# Outward shift of the neighbours and defect formation energy of selected point defects in crystals that contain oxygen

Here are outward shift of the neighbours and defect formation energy of 8 point defects in crystals that contain oxygen. Every number comes from an RPBE calculation in SIESTA.

```
crystal    crystal structure                                             defect  mean outward shift of neighbours (Å)  defect formation energy (eV)
Sr2ZrSnO6               I4/m                       Sr vacancy, cell of 29 atoms                                   0.1                         8.705
In5CuO8                F-43m         In vacancy (4-fold site), cell of 27 atoms                                   0.1                         5.318
CaCdH4O4                   –   H vacancy (site 2 of 2), sheet, cell of 19 atoms                                   0.1                         2.783
TaNbO5                  Pmm2  Nb-on-Ta antisite (5-fold site), cell of 28 atoms                                   0.0                         0.613
Si5P6O25                 R-3         Si vacancy (site 3 of 3), cell of 35 atoms                                   0.0                        13.328
Zr3HfO8                 Amm2          O vacancy (site 3 of 6), cell of 23 atoms                                  -0.1                         6.024
HfGeSn2O8               Cmm2          O vacancy (site 3 of 4), cell of 23 atoms                                  -0.2                         3.027
Ta2O5                   Pbam          O vacancy (site 3 of 3), cell of 27 atoms                                  -0.3                         6.154
```

I see no consistent connection between defect formation energy and outward shift of the neighbours in these data.

The energies are for neutral defects, and atoms added or removed are exchanged with the pure elements.